The volumes per atom of crystals of four elements

We calculated the volumes per atom for 11 crystals of four elements with PET-OMat-S in UPET. The results are given in the table. Only the mean atomic mass was independent of the calculations, being fixed by the formula of each crystal.

```
crystal     structure  mean atomic mass (u)  volume per atom (Å³)
Al2GaInO6          Cm                    33                11.155
HfTi3CN3         Amm2                    47                10.343
Hf2TiGeO8       P-4m2                    50                10.822
HfTi2NbN4        C2/m                    53                10.527
CaSn2PbO6      P4/mmm                    58                13.754
B8BiSb3As4      I-4m2                    60                16.436
MgZnPI           P3m1                    62                29.363
HfTiMo2Si4         Pm                    66                15.111
SrNd4PbO8        Amm2                    71                17.128
Ga3SbAsP         Imm2                    73                24.765
Ba2TaBiS6       Fm-3m                    86                27.109
```

As a rule, though not without exceptions, the crystals with the higher mean atomic mass were also those with the larger volume per atom. This did not hold for HfTi2NbN4 and Al2GaInO6. Although the mean atomic mass was higher for HfTi2NbN4 (53 u) than for Al2GaInO6 (33 u), the volume per atom of HfTi2NbN4 (10.527 Å³) was smaller than that of Al2GaInO6 (11.155 Å³). Of all entries, MgZnPI had the largest volume per atom (29.363 Å³) and HfTi3CN3 the smallest volume per atom (10.343 Å³).